The band gap and effective electron mass of crystals of space group R-3m

Listed below are 7 crystals of space group R-3m together with their band gap and effective electron mass, as calculated in VASP 6.6.1 at the mBEEF level. The crystal structures had been relaxed beforehand with a different method, HSE06. We include the mean atomic mass for comparison, but it is derived from the formula rather than from the calculations.

```
crystal  band gap (eV)  electron mass (mₑ)  mean atomic mass (u)
InAgO2            0.70                0.31                    64
CuInS2            1.57                0.24                    61
YCuS2             2.45                0.75                    54
GaAgO2            1.00                0.34                    52
GaCuS2            1.11                0.34                    49
ScCuS2            1.76                0.85                    43
AlCuS2            2.11                0.41                    39
```

The effective electron mass ranges from 0.24 mₑ for CuInS2 up to 0.85 mₑ for ScCuS2. As a general trend, a crystal with a larger band gap tends to have a larger effective electron mass too. The trend does not hold for CuInS2 and GaAgO2. Although the band gap of CuInS2 is larger (1.57 eV against 1.00 eV), its effective electron mass of 0.24 mₑ is smaller than the 0.34 mₑ of GaAgO2.